### Calculated electron affinity, ionisation energy and minimum direct gap of single layers

The table lists the electron affinity, ionisation energy and minimum direct gap of 15 single layers, calculated with LDA in GPAW. Relaxation of the crystal structures had been done with PBE before the present calculations.

```
crystal       electron affinity (eV)  ionisation energy (eV)  minimum direct gap (eV)
PbO                             2.44                    4.85                      2.4
SnO                             2.75                    5.59                      2.9
GeO                             3.80                    5.67                      1.9
Si4Sn2As3P3                     3.98                    5.52                      1.7
GaS                             4.09                    6.28                      2.3
ZnCdCl4                         4.21                    8.11                      3.9
Sb2Te3                          4.26                    4.99                      0.8
WMo2S6                          4.45                    6.13                      1.7
Sb2Se3                          4.55                    5.27                      0.8
NbReS4                          4.77                    5.97                      1.5
Bi2As4Te3Se6                    5.15                    5.77                      0.7
Bi5SbSe9                        5.42                    6.06                      0.9
BiAsS3                          5.49                    6.38                      1.0
Bi5SbS9                         5.64                    6.41                      1.0
ZrTiSnS6                        6.26                    6.60                      0.7
```

Similar electron affinities, 4.21 eV and 4.26 eV, go with clearly different minimum direct gaps in ZnCdCl4 and Sb2Te3: 3.9 eV and 0.8 eV. Crystals with a larger electron affinity tend to have a smaller minimum direct gap, though not without exception. ZnCdCl4 and GeO depart from this pattern. The electron affinity is larger for ZnCdCl4 (4.21 eV) than for GeO (3.80 eV), yet the minimum direct gap of ZnCdCl4, at 3.9 eV, is larger than the 1.9 eV found for GeO. The 3 crystals that contain selenium have a mean minimum direct gap of 0.8 eV, the others one of 1.8 eV.